Calculated minimum direct gaps are tabulated for 15 crystals that contain arsenic. Calculations were done with PBEsol in CP2K 2026.2. Prior to these calculations, all structures had been relaxed with r2SCAN. The mean atomic mass is not a calculated result. It follows from the formula.

```
crystal,structure,minimum direct gap (eV),mean atomic mass (u)
Cd2As3I,C2/c,1.0,96
BaCdAsF,P4/nmm,1.0,86
Ga2BSbAs2,P3m1,0.7,70
Ga3As2P,I-4m2,0.7,65
Al2Ga3As5,I-4m2,0.9,64
Al2SbAs,P3m1,0.2,63
NaAsIN,R3m,0.9,60
CsHgAs3O6,R3,1.8,59
Ga3AsP2,P-4m2,1.2,58
Al2GaAs2P,P3m1,1.3,51
InAsO4,P3_121,2.5,42
NbAsO4,P-1,2.3,39
RbAsF6,R-3,5.5,34
NaAsF6,R-3,5.1,26
Na2AsPH8O10,Pm,4.3,15
```

A tendency is seen: as the minimum direct gap rises, the mean atomic mass mostly falls. Against this trend, the mean atomic mass of Cd2As3I (96 u) is higher than that of Al2SbAs (63 u), even though the minimum direct gap of Cd2As3I (1.0 eV) is larger than that of Al2SbAs (0.2 eV).

RbAsF6 has the largest minimum direct gap in the table, at 5.5 eV. Al2SbAs has the smallest, at 0.2 eV. The 3 crystals that contain fluorine have a mean minimum direct gap of 3.9 eV, the others a mean of 1.5 eV.